**Crystals that contain bismuth: volume per atom, maximum zone-centre phonon frequency without LO shift, minimum optical phonon frequency and formation energy**

The following table gives calculated values of volume per atom, maximum zone-centre phonon frequency without LO shift, minimum optical phonon frequency and formation energy for 12 crystals that contain bismuth. All calculations used PBE and were run in the unnamed plane-wave code.

```
crystal,structure,volume per atom (Å³),"max. phonon at Γ, no LO shift (cm⁻¹)",min. optical phonon at Γ (cm⁻¹),formation energy (eV/atom)
Ca2NbBiO6,P4/mmm,15.173,722.6,-239.2,-2.09
LiZr2BiO6,P4/mmm,14.059,749.6,-236.9,-2.42
LiHf2BiO6,P4/mmm,13.863,772.8,-233.3,-2.47
LiTi2BiO6,P4/mmm,11.744,758.9,-226.7,-2.33
LiNb2BiO6,P4/mmm,13.069,670.2,-194.2,-2.01
ScPb2BiO6,Fm-3m,14.580,718.0,-174.8,-1.55
AuBiO2,P4mm,16.510,359.4,-92.8,-0.30
GeBi2Te3Se,Imm2,34.687,207.3,-66.5,-0.12
Li2BiAsCl12,P-1,26.052,307.1,-42.5,-0.78
RbBiO2,C2/c,22.915,525.3,54.3,-1.34
NaBiO2,C2/c,16.141,457.1,70.7,-1.35
AgBiO2,P4mm,16.420,358.6,85.3,-0.55
```

The highest minimum optical phonon frequency in the table belongs to AgBiO2, with 85.3 cm⁻¹. The lowest belongs to Ca2NbBiO6, with -239.2 cm⁻¹. Crystals with a higher minimum optical phonon frequency tend to have a lower maximum zone-centre phonon frequency without LO shift. Compare NaBiO2 and GeBi2Te3Se: the minimum optical phonon frequency is 70.7 cm⁻¹ for NaBiO2 and -66.5 cm⁻¹ for GeBi2Te3Se, so NaBiO2 has the higher minimum optical phonon frequency. Its maximum zone-centre phonon frequency without LO shift, however, is higher: 457.1 cm⁻¹ against 207.3 cm⁻¹. The tendency fails for LiHf2BiO6 and Ca2NbBiO6 too. Although the minimum optical phonon frequency of LiHf2BiO6, -233.3 cm⁻¹, is higher than that of Ca2NbBiO6, -239.2 cm⁻¹, the maximum zone-centre phonon frequency without LO shift of LiHf2BiO6, 772.8 cm⁻¹, is higher than that of Ca2NbBiO6, 722.6 cm⁻¹. For the 5 entries that contain lithium, the minimum optical phonon frequency averages -186.7 cm⁻¹. For all other entries it averages -51.9 cm⁻¹. The table of phonon frequencies should be read with one convention in mind: a negative value marks an imaginary frequency. Where such a value occurs, the structure is not stable in this form.